The following table gives lattice parameter a, elastic constant C11 and Poisson's ratio for each of 9 crystals of space group P-6m2 that contain nitrogen, as calculated at the MACE-MPA-0 level in MACE 0.3.16.

```
crystal    a (Å)  C11 (GPa)  Poisson's ratio
VRuN2       2.81        497             0.35
TaCrMo2N4   2.86        587             0.31
NbCrMo2N4   2.84        626             0.30
VWN2        2.79        578             0.30
VCrMo2N4    2.78        624             0.29
TiMo3N4     2.85        595             0.29
WMo2N3      2.82        707             0.29
ZrHf7N8     3.16        475             0.26
MnMoN2      2.80        481             0.24
```

Of all entries, MnMoN2 shows the lowest Poisson's ratio, 0.24, and VRuN2 the highest, 0.35. For these crystals, knowing the Poisson's ratio says little about the elastic constant C11. Each step down the group in the series VCrMo2N4 0.29, NbCrMo2N4 0.30, TaCrMo2N4 0.31 brings a higher value of the Poisson's ratio. The 3 crystals that contain vanadium have a mean Poisson's ratio of 0.31, the others one of 0.28.